### The band gaps of crystals that contain aluminium

Calculations with GPAW 26.7.0 at the LDA level furnish the band gaps of the 19 crystals that contain aluminium collected in the following table. The crystal structures had previously been relaxed with PBE. It should be borne in mind that the mean atomic mass follows from the formula rather than from the calculations.

```
crystal              mean atomic mass (u)  band gap (eV)
Al2CoPt (P4/mmm)                       77           0.00
AlGaInAs3 (P3m1)                       73           0.00
AlGaIn2Se6 (R3)                        80           0.00
AlGa2BiP4 (Pm)                         62           0.00
Al4CoRhRu2 (P4/mmm)                    59           0.00
AlGa2PN2 (Cm)                          38           0.00
Y3Al3In2N8 (Pm)                        43           0.88
ZnAl2Se4 (I-4)                         62           1.92
Al4Sb3As (P-4m2)                       69           0.78
BaHfAl2O6 (P4/mmm)                     47           1.94
AlGa6InN8 (P-42m)                      42           1.49
Al2GaInSe6 (Cm)                        71           0.36
AlGa2P3 (P3m1)                         43           1.51
YAlO3 (R-3c)                           33           4.96
ScAl3O6 (Pm)                           22           2.84
HfTaAlC (P-3m1)                       100           0.00
AlP (wurtzite)                         29           1.88
CaYAlO4 (I4mm)                         31           3.47
Nb3Al (Pm-3n)                          76           0.00
```

In most cases, the crystal with the larger band gap of a given pair is the one with the lower mean atomic mass. The tendency does not hold for ZnAl2Se4 and AlGa2PN2. Although the band gap of ZnAl2Se4 is larger (1.92 eV as against 0.00 eV), its mean atomic mass of 62 u is higher than the 38 u of AlGa2PN2. A similar departure is seen for Al2GaInSe6 relative to Al4CoRhRu2: with a band gap of 0.36 eV against 0.00 eV, Al2GaInSe6 has the larger value, and yet its mean atomic mass is higher, 71 u compared with 59 u for Al4CoRhRu2.